For 9 sheets that contain antimony, the table gives the band gap, electron affinity and ionisation energy as calculated with PBE+D3 using GPAW 26.7.0. The geometries used here had been relaxed with PBE.

```
crystal   band gap (eV)  electron affinity (eV)  ionisation energy (eV)
BiSb3Te6            0.6                    3.94                     4.5
Sb2Te3              0.8                    3.98                     4.8
Sb4Te5S             0.8                    4.00                     4.8
BiSb5Te9            0.7                    4.40                     5.1
Sb4Se5S             0.5                    4.70                     5.2
Sb2Se3              0.6                    4.73                     5.3
BiSb5Se9            0.5                    5.00                     5.5
Sb4SeS5             0.7                    5.06                     5.7
Sb2SeS2             0.7                    5.06                     5.8
```

For the 5 crystals that contain selenium, the mean electron affinity comes to 4.91 eV. For the others it comes to 4.08 eV. A higher ionisation energy mostly goes with a larger electron affinity.